### Computed values of formation energy and band gap for crystals of four elements

The following values of formation energy and band gap were obtained from TPSS calculations in VASP for 14 crystals of four elements.

\begin{tabular}{lrr}
\hline
crystal & formation energy (eV/atom) & band gap (eV) \\
\hline
Sc2GaInO6 (R3) & -2.655 & 3.3 \\
Sr3Hf2SnO9 (P4/mmm) & -3.049 & 3.0 \\
Cs2BaV4O12 (P4/mmm) & -2.469 & 2.7 \\
Hf2TiPb3O9 (Pm) & -2.550 & 2.4 \\
Sr3Ti2SnO9 (P4/mmm) & -2.901 & 1.9 \\
Ba2TaGaO6 (P4/mmm) & -2.782 & 1.2 \\
BaCaSn2O6 (Amm2) & -2.237 & 1.1 \\
SrZnPF (P4/nmm) & -1.924 & 1.0 \\
MgZnCd8Se10 (Pm) & -0.671 & 0.9 \\
YSc2InN4 (R-3m) & -1.370 & 0.8 \\
Cs2CdHgCl6 (Fm-3m) & -1.349 & 0.7 \\
MgPb2Se2S (P3m1) & -0.832 & 0.4 \\
AlGaSbP (Pmm2) & -0.255 & 0.3 \\
TiIrWMo (F-43m) & -0.314 & 0.0 \\
\hline
\end{tabular}

The band gap ranges from 0.0 eV for TiIrWMo to 3.3 eV for Sc2GaInO6. Crystals with a higher formation energy tend to have a smaller band gap. One exception concerns Cs2BaV4O12 and Ba2TaGaO6. The formation energy is higher for Cs2BaV4O12 (-2.469 eV/atom) than for Ba2TaGaO6 (-2.782 eV/atom), while the band gap of Cs2BaV4O12, at 2.7 eV, is larger than that of Ba2TaGaO6, at 1.2 eV. The 7 crystals that contain oxygen have a mean band gap of 2.2 eV, while the others have a mean of 0.6 eV.